Here are 7 crystals of three elements. Their effective electron mass and formation energy were calculated with r2SCAN in VASP.

| crystal | structure | electron mass (mₑ) | formation energy (eV/atom) |
|---|---|---|---|
| ZrGeO4 | P-4m2 | 0.3 | -2.536 |
| ScAlO3 | cubic perovskite | 0.6 | -3.213 |
| NbVO5 | C2/m | 0.7 | -2.661 |
| In6WO12 | R-3 | 0.3 | -1.965 |
| ZnCdTe2 | R3m | 0.1 | -0.544 |
| Cd3Te2S | Cm | 0.1 | -0.605 |
| LaSbO3 | R3m | 0.8 | -2.599 |

A higher formation energy usually goes with a smaller effective electron mass. LaSbO3 breaks the pattern relative to ScAlO3, with a higher formation energy (-2.599 eV/atom vs -3.213 eV/atom) but a larger effective electron mass (0.8 mₑ vs 0.6 mₑ).